The following volume per atom, formation energy and maximum atomic spin moment values were obtained from unnamed-code calculations with HSE06. The set comprised 10 crystals that contain manganese.

| crystal | structure | volume per atom (Å³) | formation energy (eV/atom) | max. spin moment of an atom (μB) |
|---|---|---|---|---|
| SrMnSO6 | P312 | 11.590 | −1.74 | 2.709 |
| La2MnZnO6 | R-3 | 11.751 | −2.66 | 2.727 |
| MnCu3Se2S2 | Cmm2 | 21.880 | −0.32 | 3.232 |
| MnCo5Ni2 | I4/mmm | 11.792 | −0.23 | 3.848 |
| MnCd2Re5Ge4 | Cmmm | 17.902 | 0.32 | 4.142 |
| Mn2CdReGe2 | Cccm | 18.532 | 0.16 | 4.177 |
| MnAlCu2 | Heusler | 13.596 | −0.21 | 4.266 |
| MnAlCdAgO4 | I-4 | 13.675 | −1.71 | 4.280 |
| MnCd4Te4Se | R3m | 33.512 | −0.65 | 4.674 |
| Mn3CdTe4 | P-43m | 33.500 | −0.69 | 4.693 |

As a rule, where the volume per atom was larger, the maximum atomic spin moment was larger too. MnCu3Se2S2 and MnAlCu2 went against this trend. MnCu3Se2S2 had the larger volume per atom of the two (21.880 Å³ against 13.596 Å³), yet its maximum atomic spin moment was smaller: 3.232 μB against 4.266 μB. The tendency likewise did not hold for Mn2CdReGe2 and MnAlCdAgO4. The volume per atom of Mn2CdReGe2 was larger at 18.532 Å³, compared with 13.675 Å³ for MnAlCdAgO4, while its maximum atomic spin moment was smaller, at 4.177 μB compared with 4.280 μB.